## Numerical results for point defects in crystals that contain silicon: maximum shift of a host atom and defect formation energy

For 11 point defects in crystals that contain silicon, the maximum shift of a host atom and defect formation energy were calculated with PET-OMat-S, using UPET, and are listed below.

| crystal | crystal structure | defect | max. shift of a host atom (Å) | defect formation energy (eV) |
|---|---|---|---|---|
| SiGe2C | P3m1 | C interstitial, cell of 37 atoms | 0.675 | 2.295 |
| Si5Ge5Pb2 | P3m1 | Si vacancy (site 5 of 5), cell of 35 atoms | 0.474 | −0.619 |
| OsSi | P2_13 | Os-on-Si antisite, cell of 32 atoms | 0.349 | 3.838 |
| Zn2SiGeN4 | Pc | Ge-on-Zn antisite (site 2 of 2), cell of 32 atoms | 0.346 | 2.650 |
| UOs2Si2 | I4/mmm | Os vacancy, cell of 29 atoms | 0.250 | 1.771 |
| Si7Ge4Sn | Cm | Sn-on-Si antisite (site 7 of 7), cell of 24 atoms | 0.185 | 0.367 |
| Pd2Si | Pnma | Si vacancy, cell of 23 atoms | 0.170 | −0.134 |
| SiO2 | P4_2/mnm | Si vacancy, −3.6% biaxial strain in the (001) plane, cell of 23 atoms | 0.128 | 13.686 |
| Mg2Si | antifluorite | Li interstitial, cell of 25 atoms | 0.088 | 0.133 |
| Si3N4 | I-43d | H interstitial, cell of 29 atoms | 0.086 | 1.006 |
| SiGe5 | Cm | Li interstitial, +1.5% biaxial strain in the (11-20) plane, cell of 25 atoms | 0.085 | −0.126 |

The maximum shift of a host atom ranges from 0.085 Å for the Li interstitial in SiGe5 to 0.675 Å for the C interstitial in SiGe2C. In this set, the defect formation energy does not follow the maximum shift of a host atom in any clear way.

All defects carry no charge. Their energies refer to exchange of atoms with the pure elements.